### C-axis lattice thermal conductivity at 300 K and Young's modulus for a set of crystals of two elements

For 18 crystals of two elements, the c-axis lattice thermal conductivity at 300 K and Young's modulus were calculated with r2SCAN, using VASP 6.6.1, and are collected in the table below.

| crystal | structure | c-axis lattice thermal conductivity at 300 K (W/(m K)) | Young's modulus (GPa) |
|---|---|---|---|
| SiO2 | rutile | 127.17 | 550.1 |
| MoN2 | P6_3/mmc | 129.71 | 539.0 |
| AlN | NiAs type | 81.85 | 489.5 |
| SiC | P6_3mc | 343.47 | 471.8 |
| Al2O3 | R-3c | 40.26 | 415.4 |
| AlN | R3m | 181.57 | 332.6 |
| TeO3 | R-3c | 77.64 | 261.9 |
| Si7C | I-42m | 88.00 | 205.5 |
| Si7Ge | I-42m | 58.43 | 164.5 |
| SnO2 | I4_1/amd | 17.95 | 150.8 |
| Si5Sn | P3m1 | 28.83 | 139.1 |
| AlP | wurtzite | 89.36 | 128.1 |
| MgO | P4_2/mnm | 98.91 | 111.2 |
| SiO2 | P3_221 | 10.11 | 96.0 |
| AlAs | P4_2/mnm | 44.17 | 62.7 |
| CdS | wurtzite | 15.27 | 46.6 |
| MgTe | R3m | 14.58 | 36.3 |
| MgTe | wurtzite | 18.31 | 35.9 |

With 343.47 W/(m K), the c-axis lattice thermal conductivity at 300 K of SiC is the highest in the table. The c-axis lattice thermal conductivity at 300 K of SiO2 (P3_221), 10.11 W/(m K), is the lowest. On the whole, the Young's modulus and the c-axis lattice thermal conductivity at 300 K rise together: where the Young's modulus is higher, the c-axis lattice thermal conductivity at 300 K is mostly higher too. The trend does not hold for Al2O3 and MgO. Although Al2O3 has the higher Young's modulus, 415.4 GPa compared with 111.2 GPa, its c-axis lattice thermal conductivity at 300 K of 40.26 W/(m K) is lower than that of MgO, 98.91 W/(m K). The comparison of SnO2 with AlAs shows the same kind of departure. Although SnO2 has a higher Young's modulus than AlAs (150.8 GPa versus 62.7 GPa), its c-axis lattice thermal conductivity at 300 K is lower, 17.95 W/(m K) as opposed to 44.17 W/(m K).